Listed below are 12 point defects in crystals that contain nitrogen with their density of states near the Fermi level, change in volume per atom and distance to the site's neighbours, all calculated with LDA using SIESTA.

```
crystal	crystal structure	defect	DOS within 0.4 eV of the Fermi level (states/eV per atom)	change in volume (%)	mean distance to neighbours (Å)
ZrN	rock salt	12.5% V	0.340	-2.94	2.208
HfTi5N6	P2/m	20% W	0.379	1.24	2.131
VMo3N4	P-3m1	25% F, −1% biaxial strain in the (0001) plane	0.504	13.09	2.501
Ta2NbN3	P-62c	8.33% V	0.135	-0.93	2.111
Ti3Nb2N5	I4/mmm	20% P	0.436	14.67	2.484
ZrTi3Nb2N6	P4/mmm	16.7% C	0.377	0.80	2.137
TaNb4N5	Amm2	20% C	0.328	1.02	2.215
TiN	rock salt	12.5% Pd	0.553	2.94	2.221
Hf2Ti3N5	Immm	10% Se	0.378	7.17	2.445
Ti4NbN5	Immm	10% O	0.408	0.39	2.197
WN	WC type	25% O, +0.8% biaxial strain in the (0001) plane	0.469	1.76	2.267
Zr2N	rutile	25% O	0.505	-0.33	2.257
```

Among these crystals, the change in volume per atom is largest for Ti3Nb2N5 with 20% P (14.67 %) and smallest for ZrN with 12.5% V (-2.94 %). In general, the change in volume per atom is larger where the distance to the site's neighbours is larger. Compared with HfTi5N6 with 20% W, Zr2N with 25% O goes against the tendency. Its distance to the site's neighbours is larger (2.257 Å against 2.131 Å), but its change in volume per atom is smaller (-0.33 % against 1.24 %). The tendency likewise fails for ZrN with 12.5% V and ZrTi3Nb2N6 with 16.7% C. With 2.208 Å, ZrN with 12.5% V exceeds ZrTi3Nb2N6 with 16.7% C (2.137 Å) in distance to the site's neighbours, yet the change in volume per atom of ZrN with 12.5% V (-2.94 %) is smaller than that of ZrTi3Nb2N6 with 16.7% C (0.80 %). For the 3 crystals that contain zirconium, the mean change in volume per atom is -0.82 %, against 4.59 % for the rest.